Surface energy and minimum direct gap for a set of films with (11-20) faces

The table lists surface energy and minimum direct gap for 10 films with (11-20) faces. All values were obtained from PBE calculations in VASP.

| crystal | crystal structure | film | surface energy (J/m²) | minimum direct gap (eV) |
|---|---|---|---|---|
| CsRbICl(11-20) | R3m | 7.7 Å | 0.2 | 3.328 |
| Al5As4P(11-20) | R3m | 8.0 Å | 0.7 | 1.444 |
| Ga5SbAs2P2(11-20) | R3m | 8.1 Å | 0.5 | 1.225 |
| GaAs(11-20) | wurtzite | 8.1 Å | 0.5 | 1.375 |
| CdZnS2(11-20) | R3m | 6.0 Å | 0.4 | 2.015 |
| Al3Sb2As(11-20) | P3m1 | 6.4 Å | 0.6 | 0.225 |
| Al2PN(11-20) | P3m1 | 15.7 Å | 0.1 | 0.529 |
| Al2O3(11-20) | R-3c | 7.2 Å | 1.9 | 3.179 |
| Zn2CdO3(11-20) | P3m1 | 8.4 Å | 0.7 | 0.881 |
| ScAlInN3(11-20) | P3m1 | 7.9 Å | 2.0 | 0.325 |

Within this table, minimum direct gap gives little indication of surface energy. Among the 5 crystals that contain aluminium, the mean surface energy is 1.1 J/m². For all others it is 0.5 J/m².